The table below lists the change in volume per atom and distance to the site's neighbours of 18 point defects in crystals that contain bismuth, all calculated with PET-MAD-S 1.6 in UPET.

| crystal | crystal structure | defect | change in volume (%) | mean distance to neighbours (Å) |
|---|---|---|---|---|
| Ca4InBi | P4mm | Hf-doped, cell of 24 atoms | -3.6 | 3.656 |
| In2Ag3BiO6 | C2/m | Al-doped, cell of 36 atoms | -3.2 | 1.958 |
| GaInBi2O6 | R3 | Cd-doped, cell of 30 atoms | -2.3 | 2.186 |
| PtBi | NiAs type | 12.5% Sn | -1.5 | 2.787 |
| Mg3Bi2 | P-3m1 | Cu-doped, cell of 30 atoms | -1.4 | 3.074 |
| Bi | R-3m | Sn-doped, cell of 32 atoms | -0.6 | 3.304 |
| NaBi | P4/mmm | Cd-doped, cell of 32 atoms | -0.5 | 3.415 |
| Zr6CuBi2 | P-62m | 8.33% Hf | -0.3 | 3.218 |
| Mg3BiSb | P3m1 | Li-doped, −0.8% biaxial strain in the (0001) plane, cell of 30 atoms | -0.2 | 3.145 |
| CuBiTeO | P4/nmm | Sb-doped, cell of 32 atoms | -0.2 | 2.615 |
| La2BiO2 | I4/mmm | Sb-doped, cell of 25 atoms | 0.3 | 3.956 |
| Th2Sn3Bi3 | R-3m | Pb-doped, cell of 32 atoms | 0.9 | 3.462 |
| BiAsSe | Pnma | Te-doped, cell of 24 atoms | 1.3 | 2.841 |
| Ge2BiSb3Te8 | P1 | Pb-doped, cell of 28 atoms | 1.5 | 3.215 |
| NaBi2 | cubic Laves | 25% K | 1.8 | 4.035 |
| Y2BiO2 | I4/mmm | 10% S | 4.2 | 2.504 |
| LuNiBi | half-Heusler | 25% Au | 5.8 | 2.878 |
| MoBi6O12 | R-3 | 4.17% S | 6.5 | 2.637 |

Comparing the distance to the site's neighbours with the change in volume per atom across the table reveals no systematic trend. The crystals Sb-doped CuBiTeO and MoBi6O12 with 4.17% S have almost the same distance to the site's neighbours, 2.615 Å and 2.637 Å, but clearly different values of change in volume per atom, -0.2 % and 6.5 %. On average, crystals that contain indium (3 of them) show a change in volume per atom of -3.0 %, and the others one of 1.2 %.